The table below gives calculated values of the minimum direct gap, density and mean nearest-neighbour distance for 11 crystals of space group Pmm2. All calculations used PBE as implemented in VASP.

| crystal | minimum direct gap (eV) | density (g/cm³) | mean nearest-neighbour distance (Å) |
|---|---|---|---|
| HfTi2Pb3O9 | 2.321 | 8.284 | 2.0316 |
| CaMgAsI | 1.347 | 2.962 | 2.7573 |
| Ta3VO10 | 1.573 | 7.211 | 1.8904 |
| RbLuTeSe | 1.655 | 4.332 | 2.9248 |
| KLaSn2O6 | 1.672 | 6.116 | 2.2060 |
| MgZnSeS | 1.971 | 3.567 | 2.4357 |
| Si7Ge | 0.704 | 2.688 | 2.3721 |
| Ca3SbAs | 0.802 | 2.869 | 3.0045 |
| MgCdHg2Te4 | 0.184 | 6.031 | 2.8467 |
| YSc3Ga2N6 | 0.882 | 5.330 | 2.2058 |
| Zr2HfSiO8 | 1.627 | 6.530 | 1.9897 |

There is a clear tendency for the density to be lower in crystals whose mean nearest-neighbour distance is larger. For RbLuTeSe and Si7Ge, the trend does not hold: the mean nearest-neighbour distance is 2.9248 Å for RbLuTeSe and 2.3721 Å for Si7Ge, whereas the density is 4.332 g/cm³ and 2.688 g/cm³, respectively, so the density of RbLuTeSe is higher. Likewise, MgCdHg2Te4 shows a larger mean nearest-neighbour distance than MgZnSeS (2.8467 Å and 2.4357 Å, respectively) but a density that is higher (6.031 g/cm³ against 3.567 g/cm³). For the 4 entries that contain oxygen, the mean density is 7.035 g/cm³, against 3.968 g/cm³ for the others. HfTi2Pb3O9 shows the highest density in the set, 8.284 g/cm³, and Si7Ge the lowest, 2.688 g/cm³.

With PBE, calculated volumes tend to be slightly too large, and the densities correspondingly slightly too low.